Listed here are 14 crystals that contain iron with their net spin moments per atom, as calculated with AM05 in Quantum ESPRESSO 7.5. Before these calculations I relaxed the crystal structures with a different method, PBE. The column of mean atomic mass needs no calculation, since the formula fixes it. I cannot tell from these calculations whether every one of these crystals can be made. Some are known only on paper.

| crystal | structure | net moment per atom (μB) | mean atomic mass (u) |
|---|---|---|---|
| Fe3Co | Cu3Au type | 2.4 | 56.62 |
| Fe4N | Pm-3m | 2.0 | 47.48 |
| Fe2CoPd | P4/mmm | 1.9 | 69.26 |
| Fe4C | Pm-3m | 1.6 | 47.08 |
| Mn3GaFe3Bi | P-6m2 | 1.5 | 76.38 |
| Fe2CoNi2Pt3 | Pmm2 | 1.3 | 109.16 |
| MnFePt6 | P4/mmm | 1.1 | 160.16 |
| Fe3Au3O8 | R32 | 0.6 | 63.32 |
| InFeH2O4 | Pm | 0.6 | 29.58 |
| LuAlFeO4 | R3m | 0.6 | 45.97 |
| FeRuBi2O6 | R3 | 0.4 | 67.09 |
| Fe2CoNiB4 | Pm | 0.2 | 34.07 |
| Fe4Si3Ge | R3 | 0.1 | 47.53 |
| CdFe2Hg | Heusler | 0.0 | 106.17 |

I find no clear connection between net spin moment per atom and mean atomic mass among these crystals.